The table below gives band gaps for 9 crystals that contain chlorine, calculated with PBE+D3(BJ) using SIESTA 5.4.2. The atomic positions and cell shapes were taken from a prior relaxation with PBEsol. Unlike the other columns, the mean atomic mass does not come from the calculations but from the formula of each crystal.

| crystal | structure | mean atomic mass (u) | band gap (eV) |
|---|---|---|---|
| CsRbPb2Cl6 | P4/mmm | 85 | 2.0 |
| BaLa2Cl8 | C2/m | 64 | 4.0 |
| CsSnCl3 | cubic perovskite | 72 | 0.7 |
| Cs2SnPbCl6 | P4/mmm | 80 | 1.2 |
| Cs4Sn3PbCl12 | Im-3m | 76 | 0.9 |
| RbGeCl3 | P2_1/m | 53 | 3.6 |
| Cs4SnPb3Cl12 | Im-3m | 85 | 1.6 |
| CsPbCl3 | cubic perovskite | 89 | 2.0 |
| Cs2Ag4IBrCl4 | Pm | 87 | 2.4 |

- The largest band gap here is that of BaLa2Cl8, 4.0 eV, and the smallest is that of CsSnCl3, 0.7 eV.
- We see no clear connection between the mean atomic mass and the band gap of these crystals.
- Of the crystals in the table, 4 contain tin. Their band gap averages 1.1 eV, while the other crystals average 2.8 eV.